The values in this table were calculated, not taken from elsewhere: mean nearest-neighbour distance and surface energy for 10 films with (110) faces that contain aluminium, from MACE-MPA-0 runs in MACE.

\begin{tabular}{lrrrr}
\hline
crystal & crystal structure & film & mean nearest-neighbour distance (Å) & surface energy (J/m²) \\
\hline
Mn3Zn2Al(110) & P4/mmm & 7.8 Å & 2.589 & 1.619 \\
Ti2Al3Co(110) & P4mm & 8.2 Å & 2.567 & 1.500 \\
Al2CuRu(110) & P4/mmm & 6.4 Å & 2.563 & 1.637 \\
Al2CoAg(110) & P4/mmm & 8.2 Å & 2.509 & 1.301 \\
AlNi(110) & CsCl type & 10.2 Å & 2.469 & 1.574 \\
Al2CoCu(110) & P4/mmm & 6.0 Å & 2.463 & 1.498 \\
AlAs(110) & zinc blende & 18.1 Å & 2.457 & 0.654 \\
AlFe(110) & CsCl type & 6.1 Å & 2.454 & 1.839 \\
AlGaCo2(110) & P4/mmm & 8.0 Å & 2.440 & 1.760 \\
AlCoCu(110) & half-Heusler & 9.8 Å & 2.367 & 0.262 \\
\hline
\end{tabular}

Plotting the surface energy against the mean nearest-neighbour distance for these crystals gave no clear pattern.